The following data cover 12 crystals that contain molybdenum. Their density and mean nearest-neighbour distance were calculated with LDA, using SIESTA 5.4.2.

```
crystal             density (g/cm³)  mean nearest-neighbour distance (Å)
TaMoTe4 (P-6m2)                 8.7                                2.746
InMo3 (P4/mmm)                 10.2                                2.723
WMo3Te8 (P-6m2)                 8.4                                2.719
RuMo (WC type)                 11.6                                2.698
ZrMo3Te3Se5 (P3m1)              7.2                                2.637
Al5Ru3Mo3 (Cm)                  7.7                                2.579
Mo4Te5S3 (Pm)                   7.0                                2.523
GaMo3 (Pm-3n)                  10.1                                2.520
CrMoS4 (P-6m2)                  4.8                                2.329
WMoN2 (P-3m1)                  13.0                                2.141
ZrMoN (P3m1)                    8.2                                2.140
TaMoN (P3m1)                   12.9                                2.114
```

The values of mean nearest-neighbour distance span the interval between TaMoN, with 2.114 Å, and TaMoTe4, with 2.746 Å. There is no evident connection here between density and mean nearest-neighbour distance.

Calculations with LDA typically underestimate volumes by a small amount, leading to densities that are slightly too high.